Density of states near the Fermi level, mean nearest-neighbour distance and work function of films with (010) faces that contain silicon

Each row is one of 10 films with (010) faces that contain silicon. The columns give density of states near the Fermi level, mean nearest-neighbour distance and work function. Every value was calculated with PBEsol, using GPAW.

| crystal | crystal structure | film | DOS within 0.2 eV of the Fermi level (states/eV per atom) | mean nearest-neighbour distance (Å) | work function (eV) |
|---|---|---|---|---|---|
| Ba3Al2Si2(010) | Immm | 12.5 Å | 0.70 | 2.90 | 3.1 |
| TiSiGe(010) | Fdd2 | 8.6 Å | 0.89 | 2.57 | 4.0 |
| Zr3Ru2WSi3(010) | Amm2 | 5.9 Å | 0.94 | 2.54 | 4.0 |
| VWSi4(010) | Cmmm | 11.7 Å | 0.60 | 2.52 | 4.4 |
| VMo2Si5Ge(010) | Cm | 4.5 Å | 0.66 | 2.49 | 4.6 |
| TiPdSi2(010) | P2_1/m | 3.5 Å | 0.78 | 2.45 | 4.6 |
| NiPdSiGe(010) | P2_1/m | 6.9 Å | 0.42 | 2.30 | 4.6 |
| Ni2Pd2Si3Ge(010) | – | 11 Å, Ge at the surface | 0.43 | 2.36 | 4.7 |
| SiGeC(010) | Imm2 | 6.8 Å | 0.17 | 2.00 | 4.7 |
| MoSi2C3(010) | Imm2 | 9.6 Å | 0.35 | 1.84 | 5.2 |

- Ba3Al2Si2(010) has the largest mean nearest-neighbour distance in the table: 2.90 Å. MoSi2C3(010) has the smallest: 1.84 Å.
- The mean nearest-neighbour distance and the work function tend to move in opposite directions. Crystals with a larger mean nearest-neighbour distance mostly have a smaller work function.
- Compare Ni2Pd2Si3Ge(010) with NiPdSiGe(010). The mean nearest-neighbour distance of Ni2Pd2Si3Ge(010) is larger, at 2.36 Å against 2.30 Å. The work function of Ni2Pd2Si3Ge(010) is larger, at 4.7 eV against 4.6 eV. This breaks the trend.